Computed band gap and mean nearest-neighbour distance for crystals of three elements

Calculated with PW91 in GPAW 26.7.0, the band gap and mean nearest-neighbour distance of 9 crystals of three elements are collected in the table below. From the formula alone follows the mean atomic mass, which is therefore not a calculated quantity.

\begin{tabular}{lrrr}
\hline
crystal & band gap (eV) & mean nearest-neighbour distance (Å) & mean atomic mass (u) \\
\hline
AlTlH4 (I4/mcm) & 0.0 & 1.91 & 39 \\
Bi2SeO2 (I4/mmm) & 0.4 & 2.53 & 106 \\
BaClF (P4/nmm) & 5.5 & 2.86 & 64 \\
Al2HgS4 (spinel) & 1.4 & 2.46 & 55 \\
TiSi2O6 (C222) & 4.1 & 1.66 & 22 \\
Hg2SeS (P-4m2) & 0.0 & 2.64 & 128 \\
ScAuTe2 (R3m) & 0.0 & 2.77 & 124 \\
ZrTaSi2 (R-3m) & 0.0 & 2.61 & 82 \\
PbTiO3 (cubic perovskite) & 1.6 & 2.15 & 61 \\
\hline
\end{tabular}

Of all entries, BaClF shows the largest mean nearest-neighbour distance and TiSi2O6 the smallest, with 2.86 Å and 1.66 Å respectively. Where the mean atomic mass is higher, the mean nearest-neighbour distance is usually larger too. The tendency does not hold for Bi2SeO2 and BaClF. Of the two, Bi2SeO2 has the higher mean atomic mass (106 u against 64 u), while its mean nearest-neighbour distance is smaller: 2.53 Å against 2.86 Å.

Measured band gaps are usually larger than those calculated with PW91.